For 11 point defects in crystals that contain chlorine, the maximum shift of a host atom, outward shift of the neighbours and maximum gap near the Fermi level given below were computed with VASP at the PBEsol level.

```
crystal      crystal structure                                                                  defect  max. shift of a host atom (Å)  mean outward shift of neighbours (Å)  max. gap near the Fermi level (eV)
Li3Ag3BrCl5               P3m1                              Li vacancy (site 1 of 3), cell of 35 atoms                          0.183                                   0.1                               1.551
Cs2ClF                    R-3m  Cs vacancy, −1.2% biaxial strain in the (0001) plane, cell of 27 atoms                          0.352                                   0.3                               5.163
K5ICl4                    R-3m                              Cl vacancy (site 2 of 2), cell of 29 atoms                          0.047                                   0.0                               2.473
CaH2CClO3                 C2/m                                            Cl vacancy, cell of 31 atoms                          0.251                                   0.2                               3.176
NaCl                 rock salt                                            Na vacancy, cell of 31 atoms                          0.089                                   0.1                               5.105
Sr2NCl                    R-3m    Cl vacancy, +1% biaxial strain in the (0001) plane, cell of 27 atoms                          0.010                                   0.0                               0.590
KCl                  rock salt                                             K vacancy, cell of 31 atoms                          0.110                                   0.1                               5.175
K3BaSe2Cl               P4/mmm                                     Se-on-Cl antisite, cell of 28 atoms                          0.061                                  −0.1                               1.345
Ba2BrClF2                 P4mm                                             F vacancy, cell of 23 atoms                          0.041                                   0.0                               3.899
Na4TlBrCl4                R-3m             Br-on-Cl antisite (next to 3 Na and 3 Tl), cell of 30 atoms                          0.085                                   0.1                               3.329
YClO                    P4/nmm                                             Y vacancy, cell of 23 atoms                          0.163                                   0.2                               4.292
```

Crystals with a larger maximum shift of a host atom tend to have a larger outward shift of the neighbours. One departure from the trend concerns the Se-on-Cl antisite in K3BaSe2Cl and the Cl vacancy in Sr2NCl: the maximum shift of a host atom of the Se-on-Cl antisite in K3BaSe2Cl is larger (0.061 Å versus 0.010 Å), yet its outward shift of the neighbours (−0.1 Å) is smaller than that of the Cl vacancy in Sr2NCl (0.0 Å). The maximum shift of a host atom ranges from 0.010 Å for the Cl vacancy in Sr2NCl to 0.352 Å for the Cs vacancy in Cs2ClF.